Band gaps of crystals of space group P-6m2

We ran HSEsol calculations in VASP for 11 crystals of space group P-6m2, and the table gives their band gaps. Before these calculations, the structures were relaxed with PBE+D3(BJ). The mean atomic mass is fixed by the chemical formula rather than computed.

\begin{tabular}{lrr}
\hline
crystal & band gap (eV) & mean atomic mass (u) \\
\hline
AlB5N6 & 3.98 & 14 \\
GaSe & 1.56 & 74 \\
InS & 1.51 & 73 \\
WMoSe4 & 1.27 & 99 \\
GaInSe2 & 1.06 & 86 \\
InSe & 0.96 & 97 \\
WMoTe2Se2 & 0.87 & 115 \\
GaTe & 0.77 & 99 \\
AlBP2 & 0.60 & 25 \\
B4PN3 & 0.39 & 15 \\
ZrWS4 & 0.00 & 67 \\
\hline
\end{tabular}

No crystal here exceeds the band gap of AlB5N6, which is 3.98 eV, and none falls below that of ZrWS4, which is 0.00 eV. Sorting the crystals by mean atomic mass leaves the band gaps without a clear trend.